Below you will find 8 crystals of space group Fm-3m, together with their degree of spin polarisation near the Fermi level and formation energy. These numbers were calculated using SIESTA and PBEsol. Bear in mind that the mean atomic mass needs no calculation of this kind, since it comes straight from the formula.

```
crystal	mean atomic mass (u)	degree of spin polarisation (%)	formation energy (eV/atom)
Sr2FeMoSe6	80	4.5	-0.7706
Sr2FeMoS6	52	2.6	-1.0481
Sr2FeMoO6	42	99.4	-2.5050
Ca2ZrRuO6	37	63.0	-2.6339
Ba2ZrRuO6	56	86.0	-2.7860
Cs2LiMnF6	44	100.0	-2.8742
Rb2LiMnF6	35	100.0	-2.8893
K2LiMnF6	25	100.0	-2.9018
```

Averaged over the 3 crystals that contain molybdenum, the degree of spin polarisation near the Fermi level is 35.5 %, compared with 89.8 % for the remaining crystals. The degree of spin polarisation near the Fermi level and the formation energy tend to move in opposite directions in this table, although not without exception. Compared with Sr2FeMoS6, Sr2FeMoSe6 has the higher degree of spin polarisation near the Fermi level (4.5 % against 2.6 %), yet its formation energy of -0.7706 eV/atom is higher than the -1.0481 eV/atom of Sr2FeMoS6.